Computed band gaps of crystals that contain rhodium

Using Quantum ESPRESSO with vdW-DF-cx, we computed the band gaps of 6 crystals that contain rhodium. The results are listed in the table. For the geometry, structures that had previously been relaxed with r2SCAN were used. The column with the mean atomic mass was added from the formulas and was not an output of the calculations.

| crystal | structure | band gap (eV) | mean atomic mass (u) |
|---|---|---|---|
| AlRh | CsCl type | 0.00 | 65 |
| NbRhSi | half-Heusler | 0.47 | 75 |
| AlGaRh2 | Heusler | 0.00 | 76 |
| GaRh | CsCl type | 0.00 | 86 |
| NbRhGe | half-Heusler | 0.67 | 89 |
| NbRhPb | half-Heusler | 0.80 | 134 |

When the crystals were compared, those with a larger band gap mostly also had a higher mean atomic mass. The trend was broken by NbRhSi and GaRh: although the band gap of NbRhSi (0.47 eV) was larger than that of GaRh (0.00 eV), its mean atomic mass (75 u) was lower than that of GaRh (86 u). Averaged over the 3 crystals that contain niobium, the band gap was 0.65 eV. For the other crystals it was 0.00 eV.